The table covers 13 films that contain germanium. Its columns give the density of states near the Fermi level and work function. Every value comes from a calculation with PBE in SIESTA 5.4.2.

| crystal | crystal structure | film | DOS within 0.2 eV of the Fermi level (states/eV per atom) | work function (eV) |
|---|---|---|---|---|
| TiVSi2Ge2(110) | F222 | 4.2 Å | 0.610 | 4.40 |
| Ti2Ga3Ge3(100) | – | 8 Å, Ge at the surface | 0.533 | 4.07 |
| TaWSi2Ge2(100) | C2/m | 16.4 Å | 0.485 | 4.16 |
| Ni2PtGe3(010) | – | 10 Å, Pt at the surface | 0.358 | 4.67 |
| Ni2Pd2Si3Ge(010) | – | 11 Å, Ge at the surface | 0.470 | 4.54 |
| SiGe2C(11-20) | P3m1 | 3.6 Å | 0.141 | 4.29 |
| SnGeSiC(11-20) | R3m | 5.6 Å | 0.507 | 4.65 |
| BaScSiGe(010) | Amm2 | 6.4 Å | 1.092 | 2.30 |
| Ni4Si2GeSn(010) | – | 12 Å, Sn at the surface | 0.440 | 3.83 |
| Pt3Ge(010) | C2/m | 11.7 Å | 0.660 | 4.98 |
| Ir2SiGe(100) | P2_1 | 9.7 Å | 0.393 | 4.55 |
| MnNi2Ge2(001) | Cmcm | 14.9 Å | 0.587 | 4.63 |
| Ti3Ni2PtGe6(110) | – | 10 Å, Pt at the surface | 0.638 | 4.43 |

No clear trend links the density of states near the Fermi level to the work function in these crystals. BaScSiGe(010) has the highest density of states near the Fermi level in the table, at 1.092 states/eV per atom. SiGe2C(11-20) has the lowest, at 0.141 states/eV per atom.